## Elemental crystals: density and volume per atom

The table lists the density and volume per atom of 10 elemental crystals, calculated with LAK in VASP.

```
crystal,structure,density (g/cm³),volume per atom (Å³)
Mn,fcc,8.39,10.871
Os,hcp,22.13,14.277
Tc,hcp,11.01,14.762
Zn,hcp,7.16,15.164
Pt,fcc,20.19,16.041
Al,bcc,2.79,16.054
Mo,fcc,9.60,16.605
Li,hcp,0.55,20.981
Mg,hcp,1.81,22.295
Sn,P6_3/mmc,5.18,38.036
```

The table shows a tendency for the density and the volume per atom to vary in opposite directions. Pt and Mn are one exception. Pt has the higher density of the two, 20.19 g/cm³ compared with 8.39 g/cm³, while its volume per atom, 16.041 Å³, is larger than that of Mn, 10.871 Å³.

Although Pt has the larger volume per atom, it is the denser of the two because its atoms are heavier on average, with a mean atomic mass of 195 u against 55 u for Mn. The tendency is also not followed by Mo relative to Zn: with a higher density (9.60 g/cm³ as opposed to 7.16 g/cm³), Mo has a larger volume per atom (16.605 Å³ as opposed to 15.164 Å³). Density is the ratio of mean atomic mass to volume per atom, so the heavier atoms of Mo (mean mass 96 u, against 65 u for Zn) make it the denser crystal in spite of its larger volume per atom. The density ranges from 0.55 g/cm³ for Li to 22.13 g/cm³ for Os.